Work function, surface energy and mean nearest-neighbour distance of films that contain tantalum

Here we look at 9 films that contain tantalum. For each one, the table gives the work function, surface energy and mean nearest-neighbour distance, calculated with PBE using CP2K 2026.2.

| crystal | crystal structure | film | work function (eV) | surface energy (J/m²) | mean nearest-neighbour distance (Å) |
|---|---|---|---|---|---|
| ScTaAl2(100) | Pmn2_1 | 7.6 Å | 3.40 | 1.479 | 2.756 |
| TaNb2CN2(010) | Immm | 8.8 Å | 3.43 | 1.244 | 2.158 |
| TaV(100) | Cmmm | 8.0 Å | 3.64 | 2.401 | 2.608 |
| TaMoN(100) | P4/nmm | 4.6 Å | 4.14 | 3.165 | 2.052 |
| TiTaSi4(010) | P2/c | 8.6 Å | 4.30 | 2.349 | 2.557 |
| TaN(10-10) | P-62m | 12.1 Å | 4.42 | 2.757 | 2.082 |
| TaWN2(010) | Pmc2_1 | 5.8 Å | 4.45 | 2.580 | 2.113 |
| Ta3B4(010) | Immm | 6.5 Å | 4.74 | 3.775 | 2.023 |
| Ta2AsP(010) | Imm2 | 8.5 Å | 4.81 | 2.606 | 2.533 |

As a rule, crystals with a larger mean nearest-neighbour distance have a lower surface energy, though the rule does not hold in every case. We can see an exception when we compare TaV(100) with TaNb2CN2(010). TaV(100) has the larger mean nearest-neighbour distance (2.608 Å against 2.158 Å), and yet its surface energy of 2.401 J/m² is higher than the 1.244 J/m² of TaNb2CN2(010). The crystal with the largest mean nearest-neighbour distance is ScTaAl2(100) (2.756 Å), and the one with the smallest mean nearest-neighbour distance is Ta3B4(010) (2.023 Å).